# Calculated minimum direct gap, density, lattice parameter c and volume per atom for crystals of space group Cmmm that contain fluorine

Below are 7 crystals of space group Cmmm that contain fluorine. For each, the minimum direct gap, density, lattice parameter c and volume per atom were calculated with PBE+D3(BJ), using the unnamed plane-wave code.

| crystal | minimum direct gap (eV) | density (g/cm³) | c (Å) | volume per atom (Å³) |
|---|---|---|---|---|
| GaAuF4 | 0.39 | 6.2 | 2.97 | 15.267 |
| AuBiF4 | 0.55 | 6.8 | 3.77 | 19.510 |
| TiBr2F2 | 0.69 | 3.3 | 3.90 | 24.617 |
| AlAuF4 | 0.82 | 5.8 | 2.84 | 14.409 |
| ScAuF4 | 1.00 | 5.3 | 3.19 | 16.705 |
| SnBr2F2 | 1.27 | 3.7 | 4.24 | 28.271 |
| HfBr2F2 | 2.56 | 4.4 | 4.15 | 28.712 |

The lattice parameter c reaches its maximum for SnBr2F2 and its minimum for AlAuF4. The two values are 4.24 Å and 2.84 Å. Crystals with a larger volume per atom tend to have a larger lattice parameter c as well. The rule is not strict. HfBr2F2 is an exception. Its volume per atom is larger than that of SnBr2F2 (28.712 Å³ against 28.271 Å³). Yet its lattice parameter c, 4.15 Å, is smaller than that of SnBr2F2, 4.24 Å. The mean lattice parameter c is 4.10 Å among the 3 crystals that contain bromine. It is 3.19 Å among all other entries.